**Surface energy, mean nearest-neighbour distance and density of states near the Fermi level of films with (110) faces**

7 films with (110) faces with their surface energy, mean nearest-neighbour distance and density of states near the Fermi level, calculated with r2SCAN in the unnamed plane-wave code.

\begin{tabular}{lrrrrr}
\hline
crystal & crystal structure & film & surface energy (J/m²) & mean nearest-neighbour distance (Å) & DOS within 0.2 eV of the Fermi level (states/eV per atom) \\
\hline
MgTi(110) & CsCl type & 7.1 Å & 1.568 & 2.8157 & 1.604 \\
TiSiGe(110) & Fdd2 & 4.2 Å & 1.321 & 2.4836 & 0.644 \\
TiAlAg2(110) & P4/mmm & 4.2 Å & 1.286 & 2.6705 & 0.710 \\
ZnCuAgPt(110) & Pmm2 & 8.9 Å & 1.171 & 2.6015 & 0.336 \\
Ta5CoMo4(110) & P4/mmm & 9.0 Å & 2.762 & 2.6580 & 0.800 \\
Au(110) & fcc & 22.9 Å & 1.135 & 2.8745 & 0.280 \\
V8Au(110) & I4/mmm & 12.5 Å & 3.225 & 2.5436 & 1.252 \\
\hline
\end{tabular}

Surface energy and density of states near the Fermi level tend to rise together in this table. Against the trend, TiSiGe(110) has a higher surface energy than TiAlAg2(110), 1.321 J/m² against 1.286 J/m², while its density of states near the Fermi level of 0.644 states/eV per atom is lower than the 0.710 states/eV per atom of TiAlAg2(110).